We calculated the maximum atomic spin moment and maximum gap near the Fermi level of 16 point defects in crystals that contain gallium with PBE, using GPAW 26.7.0, and collected the results in the table.

\begin{tabular}{lrrrr}
\hline
crystal & crystal structure & defect & max. spin moment of an atom (μB) & max. gap near the Fermi level (eV) \\
\hline
GaF3 & R-3c & Cd-doped, cell of 32 atoms & 0.161 & 4.01 \\
ScGaO3 & R3c & 16.7\% N & 0.281 & 1.92 \\
CsGaS2 & C2/c & Cs interstitial, cell of 33 atoms & 0.201 & 1.87 \\
Ga2CdSe4 & I-4 & Bi-doped, cell of 35 atoms & 0.164 & 1.37 \\
GaIn3Se2S2 & Pm & Cd-doped, cell of 32 atoms & 0.084 & 1.28 \\
AlGaCu2S4 & I-4 & Cu vacancy (site 1 of 2), +2.25\% biaxial strain in the (001) plane, cell of 31 atoms & 0.085 & 1.24 \\
Ga4In2SeS5 & – & Cd-doped, sheet, cell of 36 atoms & 0.089 & 1.16 \\
ZnGa2S4 & I-4 & Pb-doped, cell of 35 atoms & 0.115 & 1.10 \\
Ga2HgSe4 & I-4 & 10\% Ti & 0.603 & 1.02 \\
GaInSe2 & – & In vacancy, sheet, cell of 31 atoms & 0.142 & 0.98 \\
Ga2SeS & – & Se-on-Ga antisite (next to 1 Ga, 1 S and 2 Se), sheet, cell of 36 atoms & 0.229 & 0.76 \\
Ga2TeSe & – & Ga-on-Se antisite, sheet, cell of 36 atoms & 0.105 & 0.72 \\
Ga2CdTe4 & I-4 & Te-on-Ga antisite (site 2 of 2), cell of 35 atoms & 0.166 & 0.51 \\
Al3GaP4 & P-43m & P interstitial, cell of 33 atoms & 0.114 & 0.45 \\
GaTe & – & Te-on-Ga antisite (site 3 of 3), sheet, cell of 36 atoms & 0.166 & 0.33 \\
GaInS3 & Cm & 25\% Cd & 0.300 & 0.29 \\
\hline
\end{tabular}

The maximum atomic spin moment ranges from 0.084 μB for Cd-doped GaIn3Se2S2 up to 0.603 μB for Ga2HgSe4 with 10% Ti. The maximum gap near the Fermi level does not follow the maximum atomic spin moment in any clear way here. With 0.161 μB and 0.164 μB, Cd-doped GaF3 and Bi-doped Ga2CdSe4 are close in maximum atomic spin moment, yet their maximum gap near the Fermi level is quite different, 4.01 eV and 1.37 eV.